Calculated density, lattice parameter b, lattice parameter a and band gap of crystals of space group Cmm2 that contain selenium

Below, 10 crystals of space group Cmm2 that contain selenium are compared by their density, lattice parameter b, lattice parameter a and band gap, each calculated with PBEsol as implemented in GPAW 26.7.0.

| crystal | density (g/cm³) | b (Å) | a (Å) | band gap (eV) |
|---|---|---|---|---|
| Li3TaTe2Se2 | 3.95 | 9.392 | 8.6641 | 1.970 |
| ZnIn2Se2S2 | 4.94 | 8.087 | 7.8671 | 0.980 |
| Cu3AsSe2S2 | 5.18 | 7.655 | 7.5564 | 0.000 |
| SiGeSn2Se8 | 5.44 | 8.800 | 8.7428 | 0.000 |
| Zn3CdTe2Se2 | 5.68 | 8.454 | 8.4122 | 0.726 |
| Mg3Zn2Hg3Se8 | 5.70 | 8.425 | 8.4100 | 0.619 |
| TiNbV2Se8 | 5.72 | 8.663 | 8.6119 | 0.000 |
| ZnCd3Te2Se2 | 5.78 | 8.761 | 8.6997 | 0.500 |
| Ti2VWSe8 | 6.30 | 8.675 | 8.6075 | 0.000 |
| TaCu3Te2Se2 | 6.89 | 8.239 | 8.0243 | 1.108 |

Within this table, the density and the band gap show no clear relation to each other. The mean band gap is 1.076 eV among the 4 crystals that contain tellurium and 0.267 eV among the rest. With PBEsol, calculated band gaps tend to be smaller than those found by measurement.